Using VASP at the PBEsol level, we obtain the birefringence, longitudinal speed of sound and transverse speed of sound of 9 crystals of four elements, listed in the table. The column for the mean atomic mass follows from each formula and needs no calculation.

| crystal | structure | birefringence, extraordinary less ordinary index | longitudinal speed of sound (km/s) | transverse speed of sound (km/s) | mean atomic mass (u) |
|---|---|---|---|---|---|
| Ca2MgSO6 | Fm-3m | 0.000 | 8.71 | 5.12 | 23.3 |
| MgCdGe2O6 | R3 | −0.066 | 6.70 | 3.55 | 37.8 |
| Zn2Be2SeS3 | P3m1 | 0.037 | 6.01 | 3.34 | 40.5 |
| ScAl2InS6 | R3 | −0.009 | 6.39 | 3.35 | 40.6 |
| Ba2LiBrO6 | Fm-3m | 0.000 | 5.13 | 2.85 | 45.7 |
| AlGaCdS4 | I-4 | −0.023 | 4.45 | 2.51 | 48.2 |
| BaSrZr2O6 | P4/mmm | 0.001 | 7.08 | 4.05 | 50.3 |
| Ba2ZrPdO6 | Fm-3m | 0.000 | 6.49 | 3.70 | 56.8 |
| Lu2InSbO6 | R3 | −0.086 | 4.95 | 2.47 | 68.3 |

The longitudinal speed of sound and the transverse speed of sound tend to move together: where the longitudinal speed of sound is higher, the transverse speed of sound is usually higher too. MgCdGe2O6 departs from this tendency. Its longitudinal speed of sound is higher than that of Ba2ZrPdO6 (6.70 km/s against 6.49 km/s), but its transverse speed of sound is lower (3.55 km/s against 3.70 km/s). The transverse speed of sound is highest for Ca2MgSO6, at 5.12 km/s, and lowest for Lu2InSbO6, at 2.47 km/s.